The distance to the site's neighbours and change in volume per atom tabulated here were calculated for 13 tin-doped crystals. The calculations used PBEsol and were run in the unnamed plane-wave code.

\begin{tabular}{lrrrr}
\hline
crystal & crystal structure & defect & mean distance to neighbours (Å) & change in volume (\%) \\
\hline
MoSi2 & P6\_222 & Sn-doped, cell of 27 atoms & 2.74 & 3.83 \\
AlGaIn2Sb3As & Cm & Sn-doped, cell of 32 atoms & 2.78 & 0.83 \\
GaMo2C & P6\_3/mmc & Sn-doped, cell of 32 atoms & 2.93 & 1.51 \\
TlS & I4/mcm & Sn-doped, cell of 32 atoms & 3.20 & -2.65 \\
V2ZnO4 & I4\_1/amd & Sn-doped, cell of 28 atoms & 2.07 & 2.86 \\
Sr2InPd2 & C2/c & Sn-doped, cell of 30 atoms & 2.73 & -0.07 \\
Al5Ga3AsP7 & R3m & Sn-doped, cell of 48 atoms & 2.53 & 1.01 \\
Zr2InC & P6\_3/mmc & Sn-doped, cell of 32 atoms & 3.23 & -0.27 \\
B3BiO6 & C2 & Sn-doped, cell of 40 atoms & 2.02 & 5.00 \\
In3Sb2P & P3m1 & Sn-doped, cell of 24 atoms & 2.83 & 1.01 \\
SiC & R3m & Sn-doped, cell of 40 atoms & 2.07 & 2.37 \\
LaAsO4 & I4\_1/a & Sn-doped, cell of 24 atoms & 1.96 & 3.09 \\
GaIn7Sb7As & Cm & Sn-doped, cell of 32 atoms & 2.78 & -0.05 \\
\hline
\end{tabular}

In terms of distance to the site's neighbours, Sn-doped Zr2InC (3.23 Å) and Sn-doped LaAsO4 (1.96 Å) mark the two ends of the range. Taken as a whole, the table suggests that a smaller distance to the site's neighbours usually accompanies a larger change in volume per atom. One departure from the trend involves Sn-doped GaMo2C and Sn-doped Sr2InPd2. The change in volume per atom is 1.51 % for Sn-doped GaMo2C and −0.07 % for Sn-doped Sr2InPd2, whereas the distance to the site's neighbours is 2.93 Å and 2.73 Å respectively, so the distance to the site's neighbours of Sn-doped GaMo2C is larger despite its larger change in volume per atom. Averaged over the 3 crystals that contain oxygen, the distance to the site's neighbours is 2.02 Å. For the remaining crystals the average is 2.78 Å.